# Calculated band gaps for crystals of space group Imm2 that contain phosphorus

The table below lists the band gaps of 8 crystals of space group Imm2 that contain phosphorus, which I calculated with LDA in SIESTA. The geometries came from an earlier relaxation with PBEsol. The mean atomic mass did not need a calculation and simply followed from the chemical formula.

| crystal | mean atomic mass (u) | band gap (eV) |
|---|---|---|
| InB2P3 | 38.23 | 0.000 |
| Nb2AsP | 72.93 | 0.000 |
| Ga2B3P5 | 32.67 | 0.299 |
| Al7As2P3N2 | 32.83 | 0.331 |
| Ga2In3AsP4 | 68.27 | 0.535 |
| B3P2N | 18.06 | 0.690 |
| Ga2In3P5 | 63.88 | 0.825 |
| Al3Ga2P5 | 37.53 | 1.468 |

I split the table into the 4 crystals that contain gallium and the remainder. The mean band gap was 0.782 eV for the first group and 0.255 eV for the second. I could not see any clear link between the band gap and the mean atomic mass in these results.